## Films with (010) faces: mean nearest-neighbour distance and density of states near the Fermi level

The table lists 13 films with (010) faces with their mean nearest-neighbour distance and density of states near the Fermi level. Every value comes from my PBEsol calculations in the unnamed plane-wave code.

| crystal | crystal structure | film | mean nearest-neighbour distance (Å) | DOS within 0.2 eV of the Fermi level (states/eV per atom) |
|---|---|---|---|---|
| Co3Te4Se2(010) | – | 9 Å, Se at the surface | 2.43 | 0.82 |
| TaAsP(010) | C2/m | 5.0 Å | 2.44 | 0.69 |
| TaNbC2(010) | R-3m | 9.4 Å | 2.15 | 0.39 |
| Al3CoRhRu(010) | Amm2 | 6.2 Å | 2.49 | 0.80 |
| Lu2AlGaB8(010) | Amm2 | 13.8 Å | 1.95 | 0.27 |
| Al6CoNiRu4(010) | Cmmm | 12.4 Å | 2.51 | 0.70 |
| TiAl(010) | C2/m | 10.2 Å | 2.68 | 0.75 |
| CoCuAg2(010) | C2/m | 6.7 Å | 2.49 | 0.83 |
| Sr3Fe2O5(010) | Immm | 7.6 Å | 2.05 | 0.44 |
| Pd3P(010) | – | 7 Å, Pd at the surface | 2.28 | 0.37 |
| NiPdSi2(010) | Pmn2_1 | 16.1 Å | 2.33 | 0.39 |
| Ni3Pd2PtSi3(010) | Amm2 | 5.2 Å | 2.31 | 0.35 |
| CoTe2(010) | – | 9 Å, Te at the surface | 2.47 | 0.66 |

Of all the crystals here, TiAl(010) has the largest mean nearest-neighbour distance, 2.68 Å, and Lu2AlGaB8(010) the smallest mean nearest-neighbour distance, 1.95 Å. Where the density of states near the Fermi level is higher, the mean nearest-neighbour distance is mostly larger as well.

One case that goes against this is Co3Te4Se2(010) and Al6CoNiRu4(010): Co3Te4Se2(010) has the higher density of states near the Fermi level of the two (0.82 states/eV per atom against 0.70 states/eV per atom), yet its mean nearest-neighbour distance of 2.43 Å is smaller than the 2.51 Å of Al6CoNiRu4(010). Sr3Fe2O5(010) and Ni3Pd2PtSi3(010) likewise do not fit. Although the density of states near the Fermi level of Sr3Fe2O5(010) is higher (0.44 states/eV per atom versus 0.35 states/eV per atom), Sr3Fe2O5(010) has a mean nearest-neighbour distance of 2.05 Å, which is smaller than the 2.31 Å I got for Ni3Pd2PtSi3(010).